# Computed maximum shift of a host atom, outward shift of the neighbours and defect formation energy for a set of point defects in crystals that contain selenium

Each row gives the calculated maximum shift of a host atom, outward shift of the neighbours and defect formation energy for one of 12 point defects in crystals that contain selenium. The calculations used r2SCAN, run in VASP.

```
crystal     crystal structure                                             defect  max. shift of a host atom (Å)  mean outward shift of neighbours (Å)  defect formation energy (eV)
Zn3Te2Se                 P3m1                Te-on-Se antisite, cell of 24 atoms                           0.16                                 0.117                           0.4
Zn3SeS2                  P3m1         Se vacancy (site 1 of 2), cell of 35 atoms                           0.53                                -0.325                           3.6
MgZn5Se6                 Pmm2         Zn vacancy (site 1 of 3), cell of 23 atoms                           0.13                                -0.038                           3.9
Cd5SeS4                   R3m         Cd vacancy (site 5 of 5), cell of 29 atoms                           0.24                                -0.209                           3.9
Pb2TeSe                    Cm  Pb-on-Se antisite (site 2 of 3), cell of 24 atoms                           0.12                                 0.065                           2.9
Cd4Hg2SeS5               P3m1         Cd vacancy (site 4 of 4), cell of 35 atoms                           0.21                                -0.087                           4.2
Cd4Se3S                 Pm-3m                       Se vacancy, cell of 31 atoms                           0.09                                 0.066                           2.4
CdHgSeS                  P3m1                       Cd vacancy, cell of 35 atoms                           0.23                                -0.222                           3.6
CsRbTeSe4                  Cm  Te-on-Se antisite (site 2 of 2), cell of 28 atoms                           0.13                                 0.092                           0.2
CaSeO4                 I4_1/a                        O vacancy, cell of 23 atoms                           0.21                                -0.115                           1.3
CdPb3Se3S                 R3m                 Pb-on-S antisite, cell of 32 atoms                           0.14                                 0.086                           3.3
PbSe                rock salt                Se-on-Pb antisite, cell of 32 atoms                           0.01                                -0.010                           4.6
```

Where the maximum shift of a host atom is larger, the outward shift of the neighbours is mostly smaller. Compare the Te-on-Se antisite in Zn3Te2Se and the Se-on-Pb antisite in PbSe. The maximum shift of a host atom is larger for the Te-on-Se antisite in Zn3Te2Se (0.16 Å) than for the Se-on-Pb antisite in PbSe (0.01 Å), while the outward shift of the neighbours is larger for the Te-on-Se antisite in Zn3Te2Se (0.117 Å) than for the Se-on-Pb antisite in PbSe (-0.010 Å). Averaged over the 3 crystals that contain lead, the maximum shift of a host atom is 0.09 Å. The remaining crystals average 0.21 Å.

Only neutral defects are considered. The pure elements serve as the reservoir for exchanged atoms.